Calculated volume per atom and density for crystals that contain oxygen

The values in this table were calculated, not taken from elsewhere: volume per atom and density for 6 crystals that contain oxygen, from RPBE runs in ABINIT. As is usual for RPBE, the volumes were probably slightly too large and the densities correspondingly slightly too low.

| crystal | structure | volume per atom (Å³) | density (g/cm³) |
|---|---|---|---|
| SiO2 | P6_222 | 14.10 | 2.358 |
| SiO2 | rutile | 8.11 | 4.101 |
| YAgSO | I-4m2 | 19.12 | 5.316 |
| BaO | rock salt | 22.58 | 5.637 |
| LuAgSO | I-4m2 | 18.69 | 7.350 |
| YTaO4 | P-4m2 | 11.96 | 7.728 |

Across these crystals, knowing the volume per atom told little about the density. The relation used was simple: density is mean atomic mass over volume per atom, and with u and Å³ as units the factor 1.6605 turns it into g/cm³.